# Table of mean nearest-neighbour distance and band gap for crystals that contain vanadium

The data set covers 10 crystals that contain vanadium. Their mean nearest-neighbour distance and band gap are computed values, from LDA+U calculations run in SIESTA. The mean atomic mass is not a calculated result. It follows directly from the chemical formula.

```
crystal    structure  mean nearest-neighbour distance (Å)  band gap (eV)  mean atomic mass (u)
Ta3VN4O4          Cm                                1.882          1.393                    59
VZnF5           C2/c                                1.913          2.114                    30
MgVF5           C2/c                                1.911          2.117                    24
MgV2ZnF10         C2                                1.911          2.121                    27
BiVO4         I4_1/a                                1.846          2.255                    54
ScVO4         I4_1/a                                1.804          2.472                    27
YScV2O8          I-4                                1.815          2.531                    30
BiVO4       I4_1/amd                                1.827          2.715                    54
NbVBi2O8       I-4m2                                1.880          2.760                    57
YVO4          I4_1/a                                1.825          2.866                    34
```

YVO4 has the largest band gap of all entries, at 2.866 eV. At the other end is Ta3VN4O4, with 1.393 eV. Crystals with a larger mean nearest-neighbour distance generally have a smaller band gap, although the pattern is not without exceptions. One counter-example is NbVBi2O8, whose mean nearest-neighbour distance of 1.880 Å is larger than the 1.804 Å of ScVO4. Even so, its band gap is larger, at 2.760 eV compared with 2.472 eV. Ta3VN4O4 and NbVBi2O8 have nearly the same mean nearest-neighbour distance (1.882 Å and 1.880 Å) but clearly different values of band gap (1.393 eV and 2.760 eV). The calculations say nothing about whether all of these crystals can be made. Some have only ever been proposed in theory.